## Mean nearest-neighbour distance and maximum zone-centre phonon frequency without LO shift of crystals that contain calcium

The numbers below are calculated, not measured. They give mean nearest-neighbour distance and maximum zone-centre phonon frequency without LO shift for 17 crystals that contain calcium, from MACE-MPA-0 runs in MACE.

| crystal | mean nearest-neighbour distance (Å) | max. phonon at Γ, no LO shift (cm⁻¹) |
|---|---|---|
| Ca4SbPO (I4mm) | 2.59 | 375.1 |
| CaNbFePbO6 (F-43m) | 2.17 | 707.2 |
| Ba3Ca2Bi3 (P-4m2) | 3.53 | 142.1 |
| Ca5S4O (I4/mmm) | 2.65 | 407.4 |
| CaZn2HgS4 (P3m1) | 2.46 | 337.5 |
| BaCaHf2O6 (P4mm) | 2.18 | 767.3 |
| SrCaIrO4 (I4mm) | 2.10 | 722.0 |
| CaHf2PbO6 (Pmm2) | 2.13 | 754.9 |
| Ca2ScRuO6 (Fm-3m) | 2.13 | 835.7 |
| SrCaPI (Pmm2) | 2.89 | 285.5 |
| CaHfMoO6 (P312) | 2.02 | 700.5 |
| Ca2TiRuO6 (Pmm2) | 2.03 | 715.5 |
| CsCa4AsO3 (P-6m2) | 2.42 | 479.8 |
| BaCaV2O6 (P-6m2) | 2.13 | 670.6 |
| CaHfAl2O6 (I-42m) | 1.96 | 786.7 |
| Ca3Ru2O7 (I4/mmm) | 2.08 | 677.3 |
| CaAl2PbO6 (P4/mmm) | 2.06 | 603.6 |

Ca2ScRuO6 has the highest maximum zone-centre phonon frequency without LO shift, at 835.7 cm⁻¹. Ba3Ca2Bi3 has the lowest, at 142.1 cm⁻¹. Crystals with a larger mean nearest-neighbour distance mostly have a lower maximum zone-centre phonon frequency without LO shift. It's a tendency, not a rule.

Compare BaCaHf2O6 with CaAl2PbO6. BaCaHf2O6 has a larger mean nearest-neighbour distance (2.18 Å against 2.06 Å). Its maximum zone-centre phonon frequency without LO shift, though, is higher: 767.3 cm⁻¹ against 603.6 cm⁻¹. Group the crystals by whether they contain oxygen. The 14 that do have a mean maximum zone-centre phonon frequency without LO shift of 657.4 cm⁻¹. The others come to 255.0 cm⁻¹.